This table holds densities of states near the Fermi level for 15 crystals of space group P-3m1. The values come from rev-vdW-DF2 calculations run in CP2K 2026.2. Structural relaxation was done beforehand, with r2SCAN. Unlike the other columns, the mean atomic mass comes from the formula and was not calculated.

\begin{tabular}{lrr}
\hline
crystal & DOS within 0.2 eV of the Fermi level (states/eV per atom) & mean atomic mass (u) \\
\hline
Hf3C2N & 0.157 & 95.58 \\
SrZn2Sb2 & 0.045 & 92.38 \\
Ta2VC3 & 0.420 & 74.81 \\
Zr2WN3 & 0.449 & 68.05 \\
Ti3MoGe2 & 0.737 & 64.14 \\
Ti3Cu2Mo & 1.106 & 61.11 \\
LaAlSi2 & 0.291 & 55.52 \\
Zr2RuN3 & 0.357 & 54.26 \\
Zr2NbN3 & 0.358 & 52.90 \\
Zr3C2N & 0.180 & 51.95 \\
Ti3MoSi2 & 0.731 & 49.29 \\
InBP2 & 0.355 & 46.89 \\
GaBP2 & 0.309 & 35.62 \\
Ti3C2N & 0.238 & 30.27 \\
ScBP2 & 0.261 & 29.43 \\
\hline
\end{tabular}

We see no clear relation between the mean atomic mass and the density of states near the Fermi level here.